For 10 crystals of space group Pmm2 that contain platinum, we calculate the degree of spin polarisation near the Fermi level, maximum atomic spin moment and formation energy with PBEsol, running the calculations in VASP 6.6.1, and collect the results in the table below.

| crystal | degree of spin polarisation (%) | max. spin moment of an atom (μB) | formation energy (eV/atom) |
|---|---|---|---|
| Co6NiPt | 63 | 1.7 | -0.0052 |
| Co3Ni2Pt3 | 62 | 1.8 | -0.0642 |
| CoNi6Pt | 75 | 1.8 | -0.0062 |
| FeCo2Pt | 57 | 2.7 | -0.0297 |
| Fe2CoNi4Pt | 52 | 2.9 | -0.0997 |
| MnFe2Ni4Pt | 33 | 3.1 | -0.0622 |
| Fe2Ni2AuPt3 | 60 | 3.1 | -0.0806 |
| MnFe2Ni2Pt3 | 43 | 3.2 | -0.1509 |
| MnNi6Pt | 55 | 3.3 | -0.0492 |
| Mn2FePd4Pt | 27 | 3.8 | -0.1538 |

The formation energy ranges from -0.1538 eV/atom for Mn2FePd4Pt up to -0.0052 eV/atom for Co6NiPt. Crystals with a higher formation energy mostly have a higher degree of spin polarisation near the Fermi level as well. Compare FeCo2Pt with Co3Ni2Pt3. The formation energy is higher for FeCo2Pt, -0.0297 eV/atom against -0.0642 eV/atom, and still the degree of spin polarisation near the Fermi level of FeCo2Pt is lower: 57 % against 62 %. Compare MnFe2Ni4Pt with Fe2CoNi4Pt and the rule fails again. The formation energy is higher for MnFe2Ni4Pt, -0.0622 eV/atom rather than -0.0997 eV/atom. The degree of spin polarisation near the Fermi level, however, is lower for MnFe2Ni4Pt: 33 %, where Fe2CoNi4Pt has 52 %. The 6 crystals that contain iron have a mean formation energy of -0.0961 eV/atom, while the others average -0.0312 eV/atom.